For 14 point defects in crystals that contain antimony, the change in volume per atom, distance to the site's neighbours and maximum gap near the Fermi level are given in the following table. The values were obtained from calculations with rev-vdW-DF2 in Quantum ESPRESSO.

```
crystal      crystal structure                      defect  change in volume (%)  mean distance to neighbours (Å)  max. gap near the Fermi level (eV)
BiSb3Te5Se                 R3m  Cd-doped, cell of 30 atoms                 -1.32                             3.07                                0.34
GeBi2Sb2Te7               P3m1  As-doped, cell of 36 atoms                 -1.55                             2.93                                0.28
Ge2SbAsTe5                P3m1                       20% I                  5.07                             3.33                                0.30
GeSb2Te2Se2                R3m  Bi-doped, cell of 28 atoms                 -0.56                             3.01                                0.25
Bi2Sb2Te5Se                 Cm   S-doped, cell of 30 atoms                 -1.21                             2.78                                0.25
Ge2Sb2Te5                P-3m1  Pb-doped, cell of 36 atoms                 -0.23                             3.18                                0.21
ScGe2SbTe5                P3m1  Mg-doped, cell of 36 atoms                 -0.65                             3.03                                0.67
SbSI                      Pnma  Sn-doped, cell of 24 atoms                  0.29                             2.68                                1.19
GeBiSbS4                   R3m  Pb-doped, cell of 28 atoms                  0.55                             2.92                                0.27
YGe2SbTe5                 P3m1  Zn-doped, cell of 36 atoms                 -0.41                             3.14                                0.76
SbI3                       R-3  Se-doped, cell of 32 atoms                 -1.90                             2.64                                1.93
Sc2GeSb2Se7              P-3m1                     14.3% I                  3.87                             3.42                                0.58
GeBiSbSe4                  R3m  Pb-doped, cell of 28 atoms                 -0.74                             3.01                                0.34
Sb2Te2Se                   R3m  Pb-doped, cell of 35 atoms                  0.48                             3.14                                0.29
```

If the distance to the site's neighbours and the maximum gap near the Fermi level of the crystals are compared, no clear pattern is found. Of all crystals in the table, Se-doped SbI3 has the largest maximum gap near the Fermi level, 1.93 eV, while Pb-doped Ge2Sb2Te5 has the smallest maximum gap near the Fermi level, 0.21 eV. If only the 9 crystals that contain tellurium are considered, a mean maximum gap near the Fermi level of 0.37 eV is obtained, compared with 0.86 eV for the remaining crystals.